What follows is a table of 6 crystals of space group Pm that contain silicon with their maximum zone-centre phonon frequency without LO shift and lattice parameter b. None of the values is measured. All were calculated at the SevenNet-l3i5 level using SevenNet.

```
crystal,"max. phonon at Γ, no LO shift (cm⁻¹)",b (Å)
CoNiPt2Si4,361,3.468
Hf2NiPtSi4,388,3.752
NiPd2PtSi4,361,3.502
TiIrRu2Si4,410,3.946
ZrSi3Ge2C2,815,3.457
Pd2PtIrSi4,371,3.497
```

- Knowing the lattice parameter b of a crystal in this table tells us little about its maximum zone-centre phonon frequency without LO shift.
- Compare CoNiPt2Si4 with ZrSi3Ge2C2. The lattice parameter b is almost equal (3.468 Å against 3.457 Å), while the maximum zone-centre phonon frequency without LO shift is 361 cm⁻¹ for the one and 815 cm⁻¹ for the other.
- Among the crystals, 3 contain nickel. Their mean maximum zone-centre phonon frequency without LO shift is 370 cm⁻¹, whereas that of the others is 532 cm⁻¹.